### On the change in volume per atom, distance to the site's neighbours and gap between filled and empty levels of point defects in crystals that contain oxygen

The table below lists the change in volume per atom, distance to the site's neighbours and gap between filled and empty levels of 6 point defects in crystals that contain oxygen, as they were calculated with r2SCAN in the unnamed plane-wave code.

```
crystal,crystal structure,defect,change in volume (%),mean distance to neighbours (Å),gap between filled and empty levels (eV)
GaAgO2,Pna2_1,"Al-doped, cell of 32 atoms",-0.880,1.7645,0.79
Ta2O5,Pmmn,2.5% Si,1.436,2.0396,0.58
GeO2,rutile,6.25% Se,1.619,1.9946,2.16
SrSiO3,cubic perovskite,"Y-doped, cell of 40 atoms",1.718,2.5401,0.00
SiO2,I-42d,"Sb-doped, cell of 48 atoms",2.403,1.9820,0.84
Mg6CdO7,R-3m,4.76% Cl,5.143,2.3892,0.00
```

With a distance to the site's neighbours of 1.9946 Å for GeO2 with 6.25% Se and 1.9820 Å for Sb-doped SiO2, the two were almost equal in this respect, yet their gap between filled and empty levels differed clearly, at 2.16 eV against 0.84 eV. In most cases, a crystal with a larger distance to the site's neighbours than another had a smaller gap between filled and empty levels. An exception was found in GeO2 with 6.25% Se and Al-doped GaAgO2. Although the distance to the site's neighbours was larger for GeO2 with 6.25% Se (1.9946 Å) than for Al-doped GaAgO2 (1.7645 Å), the gap between filled and empty levels of GeO2 with 6.25% Se was larger: 2.16 eV against 0.79 eV.